Defect formation energy and outward shift of the neighbours of niobium vacancies

For 14 niobium vacancies, defect formation energy and outward shift of the neighbours were computed at the PET-OMAD-S level with UPET, as listed below.

| crystal | crystal structure | defect | defect formation energy (eV) | mean outward shift of neighbours (Å) |
|---|---|---|---|---|
| TaNb3VN5 | P3m1 | Nb vacancy (site 1 of 3), cell of 39 atoms | 3.16 | 0.08 |
| NbAlN2 | P-3m1 | Nb vacancy, +2.4% biaxial strain in the (0001) plane, cell of 35 atoms | 2.39 | 0.03 |
| TiNbRu2 | Heusler | Nb vacancy, cell of 31 atoms | 1.09 | 0.02 |
| HfTaNbN3 | P2_1/m | Nb vacancy, cell of 23 atoms | 0.47 | 0.01 |
| Nb2SnC | P6_3/mmc | Nb vacancy, cell of 31 atoms | 2.73 | 0.01 |
| Ta4NbC5 | R-3m | Nb vacancy, cell of 39 atoms | 4.50 | 0.01 |
| Ta3Nb2C5 | C2/m | Nb vacancy, cell of 29 atoms | 4.19 | 0.00 |
| Nb6AlSiC4 | P-6m2 | Nb vacancy (site 1 of 3), cell of 47 atoms | 3.82 | -0.01 |
| TaNbP2 | Imm2 | Nb vacancy, cell of 31 atoms | 3.70 | -0.02 |
| TiNbAl6 | Cmmm | Nb vacancy, cell of 31 atoms | 2.53 | -0.03 |
| NbWMoSi6 | I4mm | Nb vacancy, cell of 35 atoms | 4.49 | -0.03 |
| Nb3Ag | P2/m | Nb vacancy (site 1 of 2), cell of 31 atoms | 1.86 | -0.03 |
| Ti4Nb3Al9 | P4/mmm | Nb vacancy (site 2 of 2), cell of 31 atoms | 1.73 | -0.03 |
| TaNbMoSi6 | P2 | Nb vacancy, cell of 35 atoms | 3.61 | -0.09 |

Knowing the defect formation energy of an entry says little about its outward shift of the neighbours in this table. For the remaining entries the mean outward shift of the neighbours is -0.02 Å, against 0.04 Å for the 3 that contain nitrogen. The Nb vacancy in TaNb3VN5 has the largest outward shift of the neighbours in the table, 0.08 Å, and the Nb vacancy in TaNbMoSi6 the smallest, -0.09 Å.